**Crystals with the fluorite structure: density and lattice parameter a**

For 8 crystals with the fluorite structure we computed the density and lattice parameter a with PBE in ABINIT 10.8.3, and the results are collected in the table.

```
crystal	density (g/cm³)	a (Å)
SrCl2	3.02	7.040
IrSe2	9.99	6.153
PbF2	7.54	6.001
HgF2	8.85	5.637
CeO2	6.89	5.494
CdF2	6.08	5.478
NiSi2	4.73	5.441
HfO2	10.68	5.077
```

In this table the density and the lattice parameter a show no clear relation to each other. In the lattice parameter a column the two ends are SrCl2 and HfO2: SrCl2 has the largest lattice parameter a with 7.040 Å, and HfO2 the smallest lattice parameter a with 5.077 Å.